# Table of mean nearest-neighbour distance and surface energy for films with (001) faces

This table gives the mean nearest-neighbour distance and surface energy of 14 films with (001) faces. The values come from PET-OMat-S calculations run in UPET.

| crystal | crystal structure | film | mean nearest-neighbour distance (Å) | surface energy (J/m²) |
|---|---|---|---|---|
| In(001) | bcc | 13.3 Å | 3.28 | 0.40 |
| NaBr(001) | rock salt | 15.1 Å | 2.99 | 0.11 |
| Pd(001) | fcc | 9.8 Å | 2.78 | 1.48 |
| MgNiTe4(001) | P2_1/c | 6.7 Å | 2.63 | 0.15 |
| Ni3Sn2Sb2(001) | C2/m | 5.1 Å | 2.55 | 0.62 |
| Cu(001) | fcc | 16.3 Å | 2.54 | 1.60 |
| Co2Cu(001) | P2/m | 6.1 Å | 2.43 | 1.69 |
| AlNi(001) | P2_13 | 9.3 Å | 2.41 | 1.86 |
| CoIrSiGe(001) | P2_1 | 9.6 Å | 2.35 | 1.26 |
| NiSi(001) | Pnma | 8.5 Å | 2.28 | 1.81 |
| SiC(001) | rock salt | 8.1 Å | 2.01 | 1.21 |
| TiB(001) | Pnma | 4.5 Å | 1.95 | 2.77 |
| IrO2(001) | rutile | 4.8 Å | 1.90 | 2.45 |
| MgTa2O6(001) | P4_2/mnm | 9.2 Å | 1.90 | 1.81 |

A higher surface energy tends to go with a smaller mean nearest-neighbour distance. The rule does not hold for every pair. Co2Cu(001) and SiC(001) form an exception. The surface energy of Co2Cu(001) is 1.69 J/m², against 1.21 J/m² for SiC(001). The mean nearest-neighbour distance of Co2Cu(001) is 2.43 Å, which is larger than the 2.01 Å of SiC(001).